## Table of densities for crystals of two elements

Values of densities for 9 crystals of two elements are given below. They were computed with GPAW using PBEsol+D3(BJ)+ATM. The mean atomic mass is not a calculated result. It follows from the chemical formula.

```
crystal	structure	density (g/cm³)	mean atomic mass (u)
Mg5Ge	F-43m	2.38	32
NaCl	rock salt	2.32	29
PtMo3	Cu3Au type	13.57	121
ZnS	zinc blende	4.31	49
Al3Cu2	P-3m1	4.88	42
AlPt	CsCl type	13.13	111
KCl	rock salt	2.15	37
PtSe2	CdI2 type	10.33	118
Al2Cu	I4/mcm	4.64	39
```

Density and mean atomic mass tend to rise together across the table. Mg5Ge and KCl do not follow this tendency. The density of Mg5Ge is higher (2.38 g/cm³ vs. 2.15 g/cm³), yet its mean atomic mass is lower than that of KCl (32 u vs. 37 u). Although KCl has heavier atoms, its volume per atom of 28.9 Å³, compared with 22.5 Å³ for Mg5Ge, makes it the less dense of the two. The highest density in the table is that of PtMo3 (13.57 g/cm³), the lowest that of KCl (2.15 g/cm³). Mean density: 12.34 g/cm³ for the 3 crystals that contain platinum, 3.45 g/cm³ for the rest.